## Calculated band gaps of crystals that contain indium

The table below lists the band gaps of 18 crystals that contain indium, as calculated with LDA in SIESTA 5.4.2. The atomic positions and cell shapes had been optimized beforehand with r2SCAN. The mean atomic mass is not a result of the calculations but follows directly from the chemical formula.

```
crystal     structure  mean atomic mass (u)  band gap (eV)
Ga2In5As7         R3m                  88.4           0.00
In4NiAg        P4/mmm                 104.3           0.00
In3Cu2           C2/m                  94.3           0.00
In4Cu          I4/mmm                 104.6           0.00
In4CdAs4S         R3m                  90.3           0.00
Hf2AlInO6      P4/mmm                  59.5           0.00
InNiAg           P3m1                  93.8           0.00
Sc2In        P6_3/mmc                  68.2           0.00
Al3InSe6           Cm                  67.0           0.37
GaIn2AsP2          Cc                  72.7           0.43
Sc2InN3        I4/mmm                  41.1           0.44
Al5In3N8         P3m1                  37.0           0.59
GaIn4P5          Imm2                  68.4           0.63
Y2ScInN4         Cccm                  49.2           0.67
Sc5In3N8         P3m1                  42.6           0.90
Na3In2CoO6       C2/m                  37.8           0.96
ScInO3       P6_3/mmc                  41.6           2.06
Sc3InO6            Cm                  34.6           3.36
```

Sc2InN3 and ScInO3 have nearly the same mean atomic mass, 41.1 u and 41.6 u, yet their band gaps differ clearly, at 0.44 eV and 2.06 eV. A higher mean atomic mass is usually accompanied by a smaller band gap in this table. Not every crystal fits. GaIn2AsP2 has a higher mean atomic mass than Hf2AlInO6 (72.7 u against 59.5 u), but a larger band gap (0.43 eV against 0.00 eV). Similarly, whereas Y2ScInN4 has a higher mean atomic mass than Sc2InN3 (49.2 u and 41.1 u respectively), the band gap of Y2ScInN4 is larger than that of Sc2InN3, with values of 0.67 eV and 0.44 eV.